The minimum direct gap and mean nearest-neighbour distance of some sheets that contain tin

This table covers 16 sheets that contain tin. For each one it gives the minimum direct gap and mean nearest-neighbour distance. We calculated these with PBE+D3(BJ), using VASP 6.6.1.

```
crystal                   form  minimum direct gap (eV)  mean nearest-neighbour distance (Å)
SnS               single layer                    1.317                                 2.72
HfSnSe4           single layer                    1.046                                 2.69
Sn2Se3S               3 layers                    0.781                                 2.66
TiSnSe4           single layer                    0.326                                 2.60
Hf2SnSe3S3        single layer                    0.901                                 2.59
SnS2        parallel, S over S                    1.751                                 2.58
ZrSn3S8               2 layers                    1.152                                 2.57
Pt4SnSe10         single layer                    1.089                                 2.53
TiSn2S6               2 layers                    0.919                                 2.50
Pt3SnSe6S2        single layer                    1.073                                 2.48
Pt2SnSe3S3            2 layers                    1.102                                 2.45
Pt3SnS8           single layer                    1.702                                 2.41
SnPb3O4           single layer                    2.364                                 2.21
CdSn3O4           single layer                    1.518                                 2.19
MgSnO2            single layer                    3.132                                 2.06
TiSnF8                2 layers                    3.712                                 1.89
```

Crystals with a larger minimum direct gap mostly have a smaller mean nearest-neighbour distance. This is a trend, not a strict rule. SnS and TiSn2S6 go against this trend. The minimum direct gap of SnS is larger (1.317 eV against 0.919 eV). But its mean nearest-neighbour distance is larger (2.72 Å against 2.50 Å). SnS2 and Pt2SnSe3S3 are also an exception. SnS2 has the larger minimum direct gap (1.751 eV against 1.102 eV), but its mean nearest-neighbour distance is larger (2.58 Å against 2.45 Å). The mean minimum direct gap is 0.903 eV for the 7 crystals that contain selenium. It is 1.952 eV for the other crystals.